Calculations with PBE in PySCF supplied the band gaps for the 7 crystals that contain gold listed here. The geometries were not optimised in these calculations but taken from an earlier relaxation with r2SCAN. The mean atomic mass is included for reference. It depends only on the formula and not on any calculation.

| crystal | structure | band gap (eV) | mean atomic mass (u) |
|---|---|---|---|
| Au3AsS3 | R3m | 0.365 | 108.86 |
| RbAu | CsCl type | 0.193 | 141.22 |
| In4Au3Sn2 | P3m1 | 0.000 | 143.07 |
| In4Au3Sn2 | P-3m1 | 0.000 | 143.07 |
| CsRbAu2 | P4/mmm | 0.266 | 153.08 |
| CsAu | CsCl type | 0.897 | 164.94 |
| Au4SnSb | R3 | 0.000 | 171.39 |

Those 3 crystals that contain tin average 0.000 eV in band gap, while the remaining ones average 0.430 eV. No consistent connection between mean atomic mass and band gap can be read from these values. The band gaps given by PBE generally fall below the measured ones.